## Computed mean nearest-neighbour distance and density of selected crystals of space group R3m that contain chlorine

For 17 crystals of space group R3m that contain chlorine, mean nearest-neighbour distance and density were computed at the PET-OMat-S level using UPET 0.3.1 and are summarized in the table.

| crystal | mean nearest-neighbour distance (Å) | density (g/cm³) |
|---|---|---|
| CrCuAsCl | 2.38 | 4.89 |
| In2GeI3Cl3 | 2.68 | 3.89 |
| Hg2BiCl | 2.88 | 6.91 |
| Na3LiBrCl3 | 2.55 | 1.87 |
| RbYBr2Cl2 | 2.90 | 3.39 |
| Li3AgPCl | 2.39 | 2.63 |
| KYBr2Cl2 | 2.88 | 3.15 |
| Cu3Ag2BrCl4 | 2.41 | 4.57 |
| NiAgPCl | 2.37 | 5.57 |
| NaYBr2Cl2 | 2.85 | 3.30 |
| CsGeCl3 | 2.70 | 3.04 |
| RbClO3 | 1.81 | 2.79 |
| AlCuAsCl | 2.34 | 3.72 |
| MnCdAsCl | 2.55 | 4.16 |
| BaHfCCl | 2.55 | 7.17 |
| NaLiBrCl | 2.74 | 2.74 |
| CsYBr2Cl2 | 2.92 | 3.55 |

No correlation between mean nearest-neighbour distance and density can be identified from these values.